Density and band gap of 11 crystals that contain sulfur, from r2SCAN calculations in the unnamed plane-wave code. Mean atomic mass comes from the formula alone.

```json
[
  {"crystal": "Hg3S (P6/mmm)", "mean atomic mass (u)": 158.46, "density (g/cm³)": 7.6, "band gap (eV)": 0.00},
  {"crystal": "WS (zinc blende)", "mean atomic mass (u)": 107.95, "density (g/cm³)": 6.9, "band gap (eV)": 0.00},
  {"crystal": "BaS (P6_3/mmc)", "mean atomic mass (u)": 84.70, "density (g/cm³)": 3.5, "band gap (eV)": 2.90},
  {"crystal": "BaS (WC type)", "mean atomic mass (u)": 84.70, "density (g/cm³)": 4.3, "band gap (eV)": 2.40},
  {"crystal": "WS2 (Pn-3m)", "mean atomic mass (u)": 82.65, "density (g/cm³)": 6.1, "band gap (eV)": 0.00},
  {"crystal": "Sn2S3 (P-3m1)", "mean atomic mass (u)": 66.72, "density (g/cm³)": 4.6, "band gap (eV)": 0.00},
  {"crystal": "GeS (Cmcm)", "mean atomic mass (u)": 52.34, "density (g/cm³)": 4.2, "band gap (eV)": 0.94},
  {"crystal": "GeS (Pnma)", "mean atomic mass (u)": 52.34, "density (g/cm³)": 3.9, "band gap (eV)": 1.36},
  {"crystal": "BeCu2SiS4 (I-42m)", "mean atomic mass (u)": 36.55, "density (g/cm³)": 3.7, "band gap (eV)": 1.86},
  {"crystal": "SiS3 (P6_3/mmc)", "mean atomic mass (u)": 31.07, "density (g/cm³)": 2.8, "band gap (eV)": 0.00},
  {"crystal": "MgS (P6_3/mmc)", "mean atomic mass (u)": 28.18, "density (g/cm³)": 2.2, "band gap (eV)": 3.65}
]
```

Mostly, a crystal with a higher density has a smaller band gap. An exception is BaS (WC type): its density is higher than that of SiS3 (4.3 g/cm³ against 2.8 g/cm³), yet its band gap is larger (2.40 eV against 0.00 eV).